### Calculated band gap and in-plane Young's modulus of single layers

This table contains 8 single layers. Their band gap and in-plane Young's modulus were computed in GPAW 26.7.0 with PBEsol.

\begin{tabular}{lrr}
\hline
crystal & band gap (eV) & in-plane Young's modulus (N/m) \\
\hline
ZnCl2 & 4.63 & 39.19 \\
MgZnCl4 & 4.62 & 38.60 \\
MnCl2 & 1.50 & 32.90 \\
VSbC2 & 0.61 & 133.10 \\
NbTeSe & 0.00 & 71.34 \\
GaAuSeS & 0.00 & 24.61 \\
Ta2SiTe2 & 0.00 & 120.69 \\
FeCl2 & 0.00 & 40.85 \\
\hline
\end{tabular}

The in-plane Young's modulus does not follow the band gap in any clear way here. The mean band gap is 2.69 eV for the 4 crystals that contain chlorine and 0.15 eV for all others.